### Crystals that contain antimony: calculated formation energy and volume per atom

Calculations with PBE+D3(BJ) in VASP have given us the formation energy and volume per atom of 17 crystals that contain antimony, which are set out in the table below. The mean atomic mass depends only on the formula, so it is not an outcome of the calculations.

```
crystal,structure,mean atomic mass (u),formation energy (eV/atom),volume per atom (Å³)
BiSbI6,R-3,136.5,-0.727,41.27
BaSb2,Pa-3,127.0,-0.164,44.39
ScBiSb2Te6,Pm,126.3,-0.415,31.44
AgSb2,P2_1/c,117.1,0.142,28.90
NiSbTe4,P2/m,115.1,-0.114,25.90
Sb3AsTe4Se2,R3m,110.9,-0.114,28.35
InSb3Te3Se3,R3m,110.0,-0.219,28.41
In2SbAs,R3m,106.6,-0.084,31.75
AlSbTe2Se,R3m,96.6,-0.318,26.82
ScTaSb2Cl2,P2/m,90.1,-0.669,22.94
ScIn2SbP2,P-6m2,76.4,0.035,28.88
In2B4Sb3P3,Amm2,60.9,0.310,20.07
NbSbC2,P6_3mc,59.7,0.727,17.50
NbSbS4,Cm,57.2,-0.585,21.04
FeSbS4,Cm,51.0,-0.253,19.01
VSbS4,P-6m2,50.2,-0.401,19.20
B6SbN5,Amm2,21.4,-0.282,10.41
```

As the volume per atom becomes larger, the mean atomic mass generally becomes higher as well, though a few crystals may depart from this pattern. This tendency does not hold everywhere. ScIn2SbP2 has a larger volume per atom than NiSbTe4 (28.88 Å³ against 25.90 Å³), yet its mean atomic mass of 76.4 u is lower than the 115.1 u of NiSbTe4. The volume per atom ranges from 10.41 Å³ for B6SbN5 up to 44.39 Å³ for BaSb2. The mean volume per atom of the 3 crystals that contain sulfur is 19.75 Å³. The crystals that remain have a mean volume per atom of 27.64 Å³.